## The bulk modulus, density, Young's modulus and volume per atom of crystals of 5 elements from calculation

The table lists the bulk modulus, density, Young's modulus and volume per atom of 10 crystals of 5 elements, calculated with PET-OMat-S in UPET.

```
crystal,structure,bulk modulus (GPa),density (g/cm³),Young's modulus (GPa),volume per atom (Å³)
Fe2Co6Ni6PdPt,I-42m,176.6,10.05,219,11.553
MnFeCoNi6Pd3,Pm,165.4,9.43,198,12.348
Cd2Ge2Bi2AsP,C2,41.5,6.18,44,30.031
CdCuAgSnSe4,I-4,48.5,5.51,43,27.040
ZnCuAgSnSe4,C2,50.4,5.47,50,25.495
GaInCd4Ag2Se8,Amm2,44.8,5.37,42,28.628
Cr2PbAs2H2O10,C2/m,82.9,5.08,111,11.968
AlGaInTe2S2,Pm,22.6,4.46,24,28.227
Al8SiCS2N4,Amm2,122.6,2.78,174,14.060
K8ZnHgAs2P2,Pm,15.4,2.53,19,37.096
```

Across the table, the bulk modulus and the Young's modulus mostly increased together. Against this tendency, the bulk modulus of CdCuAgSnSe4 (48.5 GPa) exceeded that of Cd2Ge2Bi2AsP (41.5 GPa), while the Young's modulus of CdCuAgSnSe4, at 43 GPa, was lower than that of Cd2Ge2Bi2AsP, at 44 GPa.